Calculated minimum direct gaps of crystals of 5 elements

Using PBE as implemented in CP2K 2026.2, the minimum direct gaps were calculated for 10 crystals of 5 elements. The results are shown below. Before these calculations, the structures were relaxed with a different method, r2SCAN. Keep in mind that the mean atomic mass needs no calculation of this kind, since the formula alone fixes it.

```
crystal,minimum direct gap (eV),mean atomic mass (u)
SrCaZrTiO6 (F-43m),2.5,36.3
BaNaZrBiO6 (P4/nmm),1.6,55.7
BaCSNCl (P2_1/m),4.2,46.2
BaCaZrHfO6 (Pm),3.8,54.3
Zr2Hf4SiGeO16 (P-4m2),3.9,52.2
WPb3BrClO5 (Cmcm),2.6,91.0
Hf4Ti2SiGeO16 (P-4m2),3.8,48.6
BaMg3Nb2Al2O12 (I4mm),0.9,32.1
NaLaHfTiO6 (F-43m),2.3,48.4
NaLaHfSnO6 (F-43m),3.8,55.5
```

The largest minimum direct gap in the table is that of BaCSNCl, at 4.2 eV. At the other end stands BaMg3Nb2Al2O12, with 0.9 eV. For this set, the mean atomic mass and the minimum direct gap appear to be unrelated. Splitting the table helps: the 5 crystals that contain hafnium average 3.5 eV in minimum direct gap, while the others average 2.4 eV. These results do not settle whether each crystal can be made, and a few of them exist only on paper.